## Table of electron affinity, ionisation energy and minimum direct gap for films with (11-20) faces

For 8 films with (11-20) faces, the table gives the electron affinity, ionisation energy and minimum direct gap as calculated with vdW-DF-C09 in SIESTA. A relaxation with PBEsol provides the crystal structures for these calculations.

```
crystal         crystal structure   film  electron affinity (eV)  ionisation energy (eV)  minimum direct gap (eV)
Ga2PN(11-20)                 P3m1  5.3 Å                    4.29                   5.345                      1.3
CdSnP2(11-20)                 R3m  4.2 Å                    4.09                   5.438                      1.4
MgGeN2(11-20)                P3m1  9.6 Å                    3.87                   4.662                      0.8
MgZn3O4(11-20)               P3m1  4.9 Å                    3.78                   5.852                      2.1
GaAs(11-20)              wurtzite  8.0 Å                    3.71                   5.179                      1.6
CdPbSeS(11-20)                R3m  8.2 Å                    3.65                   4.957                      1.7
ScAlO3(11-20)                 R3c  5.1 Å                    2.85                   6.525                      3.7
ScAlN2(11-20)                P3m1  8.3 Å                    2.01                   4.231                      2.3
```

The table shows a tendency for electron affinity to fall where minimum direct gap rises. Compare Ga2PN(11-20) with MgGeN2(11-20): Ga2PN(11-20) has the larger minimum direct gap, 1.3 eV against 0.8 eV, while its electron affinity of 4.29 eV is larger than the 3.87 eV of MgGeN2(11-20). At the top of the range for minimum direct gap stands ScAlO3(11-20) with 3.7 eV. At the bottom stands MgGeN2(11-20) with 0.8 eV.